**Calculated density and mean nearest-neighbour distance of crystals that contain indium**

The following table gives density and mean nearest-neighbour distance for 11 crystals that contain indium. The values were obtained from PET-OMat-S calculations performed with UPET.

\begin{tabular}{lrr}
\hline
crystal & density (g/cm³) & mean nearest-neighbour distance (Å) \\
\hline
GaInAsP (I2\_12\_12\_1) & 4.815 & 2.48 \\
InAu3 (Fm-3m) & 15.495 & 2.91 \\
TiIn (CsCl type) & 6.990 & 2.93 \\
Al5InSb6 (C222) & 4.350 & 2.71 \\
MgIn2As (Cm) & 5.374 & 2.80 \\
Al9In3S14 (Pm) & 3.227 & 2.42 \\
Ga3InAs4 (Amm2) & 5.119 & 2.51 \\
InAgAu3Bi (P-6m2) & 13.199 & 2.88 \\
Y9Sc2InN12 (C2/m) & 5.776 & 2.38 \\
AlIn3 (P-6m2) & 5.990 & 3.15 \\
SmIn5Rh (P4/mmm) & 8.236 & 2.92 \\
\hline
\end{tabular}

The mean nearest-neighbour distance ranges from 2.38 Å for Y9Sc2InN12 to 3.15 Å for AlIn3. A larger mean nearest-neighbour distance is, for the most part, accompanied by a higher density.

Al5InSb6 and Y9Sc2InN12 run against this tendency. The mean nearest-neighbour distance of Al5InSb6 is larger (2.71 Å against 2.38 Å), yet its density is lower (4.350 g/cm³ against 5.776 g/cm³). InAu3 (mean nearest-neighbour distance 2.91 Å, density 15.495 g/cm³) and TiIn (mean nearest-neighbour distance 2.93 Å, density 6.990 g/cm³) are nearly matched in the first property and distinct in the second.